For 19 crystals that contain selenium, we calculated the elastic constant C13 and elastic constant C12. The calculations used Stillinger-Weber and were carried out in LAMMPS 22 Jul 2025.

\begin{tabular}{lrr}
\hline
crystal & C13 (GPa) & C12 (GPa) \\
\hline
Zn6TeSeS4 (P3m1) & 67.20 & 84.81 \\
Zn4Hg2Te3Se3 (P3m1) & 41.30 & 46.40 \\
Zn2Hg2TeSe2S (R3m) & 48.06 & 51.61 \\
Zn2SeS (R3m) & 59.57 & 59.73 \\
Zn3CdSe2S2 (R3m) & 48.47 & 48.50 \\
Zn5CdSe6 (P3m1) & 38.96 & 45.73 \\
HgCdSe2 (P6\_3mc) & 33.36 & 37.03 \\
Cd7SeS6 (R3m) & 30.08 & 33.81 \\
Zn3Cd5Se7S (R3m) & 33.46 & 40.60 \\
ZnCd5SeS5 (P31m) & 33.79 & 39.18 \\
Zn6Te3SeS2 (P31m) & 55.27 & 78.96 \\
Cd4Hg2Te3Se3 (P3m1) & 30.37 & 33.75 \\
Zn3CdSe4 (P3m1) & 37.69 & 45.95 \\
Zn6CdTe4Se3 (R3m) & 40.71 & 51.01 \\
Cd4TeSe2S (P3m1) & 30.04 & 32.30 \\
CdHg4Te4Se (I-4) & 35.95 & 33.20 \\
ZnCd3Te3Se (R3m) & 29.86 & 34.04 \\
Cd6Se5S (P3m1) & 29.84 & 34.09 \\
Hg5Te3Se2 (I-4m2) & 37.91 & 30.58 \\
\hline
\end{tabular}

Zn6TeSeS4 has the highest elastic constant C12 in the table. The lowest belongs to Hg5Te3Se2. As a rule, the elastic constant C12 is higher where the elastic constant C13 is higher. Hg5Te3Se2 and Cd6Se5S go against this tendency. Hg5Te3Se2 has the higher elastic constant C13, 37.91 GPa against 29.84 GPa. Yet its elastic constant C12 is lower, 30.58 GPa against 34.09 GPa. A similar case involves CdHg4Te4Se and HgCdSe2. Here CdHg4Te4Se has the higher elastic constant C13 of the two, 35.95 GPa compared with 33.36 GPa. But its elastic constant C12, 33.20 GPa, is lower than the 37.03 GPa found for HgCdSe2. Split the table in two. The 13 crystals that contain cadmium average 39.17 GPa in elastic constant C12, and the remaining ones average 58.68 GPa.